### Worked example: substitution energy, gap between filled and empty levels and maximum atomic spin moment of carbon-doped crystals

The substitution energy, gap between filled and empty levels and maximum atomic spin moment of 8 carbon-doped crystals were calculated with PBE in SIESTA 5.4.2, and the results are collected in the following table.

```
crystal     crystal structure                     defect  substitution energy (eV)  gap between filled and empty levels (eV)  max. spin moment of an atom (μB)
Al5GaN6                  P31m  C-doped, cell of 36 atoms                      4.77                                      0.04                              0.52
Zr3Hf3N4O6                 Cm  C-doped, cell of 32 atoms                      4.67                                      0.15                              0.42
AlN                  P6_3/mmc  C-doped, cell of 32 atoms                      4.47                                      0.00                              0.33
YAlInN3                  P3m1  C-doped, cell of 24 atoms                      3.75                                      0.00                              0.48
Si3N4                  P6_3/m  C-doped, cell of 28 atoms                      3.57                                      0.43                              0.69
V3Sb3N8                    R3  C-doped, cell of 28 atoms                      3.19                                      0.17                              0.50
HfGe5N8                    Pm  C-doped, cell of 28 atoms                      2.49                                      0.69                              0.62
Zr3Ge3N8                   R3  C-doped, cell of 28 atoms                      2.00                                      0.71                              0.65
```

Among the crystals, 3 contain aluminium. Their mean gap between filled and empty levels is 0.01 eV, against 0.43 eV for the others. The gap between filled and empty levels and the maximum atomic spin moment tend to rise together: where the gap between filled and empty levels is larger, the maximum atomic spin moment is usually larger too. One exception is C-doped Zr3Hf3N4O6 compared with C-doped Al5GaN6. Its gap between filled and empty levels of 0.15 eV exceeds the 0.04 eV of C-doped Al5GaN6, while its maximum atomic spin moment of 0.42 μB is smaller than the 0.52 μB of C-doped Al5GaN6.

All defects considered here are neutral, and their energies are given for atoms exchanged with the pure elements.